For this part of the report, 11 films that contain sulfur were calculated with PET-OMat-S in UPET, and their mean nearest-neighbour distance and surface energy are given in the table.

| crystal | crystal structure | film | mean nearest-neighbour distance (Å) | surface energy (J/m²) |
|---|---|---|---|---|
| Hf2P2S(10-11) | P-3m1 | 12.4 Å | 2.474 | −0.359 |
| K2Ge2CS(11-20) | P3m1 | 3.5 Å | 2.400 | 0.016 |
| ZnHgS2(11-20) | P3m1 | 7.9 Å | 2.363 | 0.168 |
| Zn4SeS3(11-20) | P3m1 | 3.8 Å | 2.286 | 0.267 |
| Zn4TeS3(11-20) | P3m1 | 5.9 Å | 2.343 | 0.270 |
| MgHg2S3(11-20) | P3m1 | 6.2 Å | 2.468 | 0.317 |
| Ga2S3(010) | Cc | 9.8 Å | 2.246 | 0.405 |
| Pb2TeS(11-20) | R-3m | 6.7 Å | 2.909 | 0.452 |
| SrCu2S2(100) | I4/mmm | 11.2 Å | 2.421 | 0.770 |
| CuAsS(001) | Pnma | 10.7 Å | 2.239 | 0.900 |
| LiNbS2(10-10) | P6_3/mmc | 8.7 Å | 2.467 | 1.279 |

The mean nearest-neighbour distance and the surface energy did not appear to be related in any clear way. Of all the crystals in the table, LiNbS2(10-10) had the highest surface energy (1.279 J/m²), and Hf2P2S(10-11) had the lowest surface energy (−0.359 J/m²).